Point defects in crystals that contain rubidium, outward shift of the neighbours, maximum shift of a host atom and maximum gap near the Fermi level

8 point defects in crystals that contain rubidium, outward shift of the neighbours, maximum shift of a host atom and maximum gap near the Fermi level. All values calculated with PBEsol in the unnamed code.

| crystal | crystal structure | defect | mean outward shift of neighbours (Å) | max. shift of a host atom (Å) | max. gap near the Fermi level (eV) |
|---|---|---|---|---|---|
| RbAuIBr2 | P-1 | Au-on-I antisite, cell of 30 atoms | -0.292 | 0.948 | 0.6 |
| RbInS2 | I4/mcm | S vacancy, cell of 31 atoms | -0.185 | 0.239 | 1.5 |
| RbSn2AsBr2 | P-6m2 | Sn vacancy, cell of 23 atoms | -0.077 | 0.931 | 0.5 |
| RbBiTe2 | P6_3/mmc | Bi vacancy, cell of 31 atoms | -0.050 | 0.057 | 0.9 |
| Cs5RbCl6 | P-3m1 | Cl vacancy (site 1 of 3), cell of 35 atoms | 0.048 | 0.049 | 4.1 |
| Cs3RbF4 | Pm-3m | F vacancy (next to 4 Cs and 2 Rb), cell of 31 atoms | 0.108 | 0.162 | 4.4 |
| Rb3KH2F2 | I4/mmm | F vacancy, cell of 31 atoms | 0.126 | 0.196 | 2.1 |
| ThRbCuS3 | Cmcm | Cu vacancy, cell of 35 atoms | 0.213 | 0.230 | 2.1 |

Maximum gap near the Fermi level and outward shift of the neighbours tend to rise together: where maximum gap near the Fermi level is larger, outward shift of the neighbours is mostly larger. The F vacancy in Cs3RbF4 and the Cu vacancy in ThRbCuS3 depart from this. The maximum gap near the Fermi level of the F vacancy in Cs3RbF4 is larger (4.4 eV against 2.1 eV), but its outward shift of the neighbours is smaller (0.108 Å against 0.213 Å). The largest outward shift of the neighbours belongs to the Cu vacancy in ThRbCuS3, at 0.213 Å. The smallest belongs to the Au-on-I antisite in RbAuIBr2, at -0.292 Å.